Below are band gap, volume per atom and density for 15 crystals that contain oxygen. The values were computed with SCAN, using VASP. Mean atomic mass: from the formula, not from the calculations.

```
crystal,structure,mean atomic mass (u),band gap (eV),volume per atom (Å³),density (g/cm³)
Hf2InAgO6,P4/mmm,67.6,0.00,13.0,8.639
Hf2InCuO6,P4/mmm,63.1,0.00,12.9,8.142
TiAl2PbO6,P4/mmm,40.5,0.63,9.9,6.819
Mg2BiSb3O12,Cmm2,45.3,1.01,11.5,6.528
Ti2SnPbO6,I4mm,51.8,1.46,13.2,6.528
Sr2TiPbO6,Fm-3m,52.6,2.08,13.5,6.461
GeO2,P4_2/mnm,34.9,2.16,9.4,6.153
LaYO3,P3m1,55.2,4.47,14.9,6.151
ZnSnO3,C2/m,46.4,1.94,12.6,6.103
LaAlO3,P3m1,42.8,2.84,13.3,5.337
SiO2,P4_2/mnm,20.0,6.48,7.8,4.282
LaScB2O6,R-3,30.1,5.35,11.7,4.265
KIO3,R3m,42.8,2.52,17.2,4.133
LiAlO2,R-3m,16.5,7.51,7.9,3.447
CaO,rock salt,28.0,4.20,13.8,3.366
```

Crystals with a higher density mostly have a smaller band gap. One exception: LaYO3, with density 6.151 g/cm³, has a band gap of 4.47 eV, while KIO3, with density 4.133 g/cm³, has 2.52 eV. So LaYO3 has the higher density but its band gap is larger. The highest density belongs to Hf2InAgO6, at 8.639 g/cm³. The lowest belongs to CaO, at 3.366 g/cm³.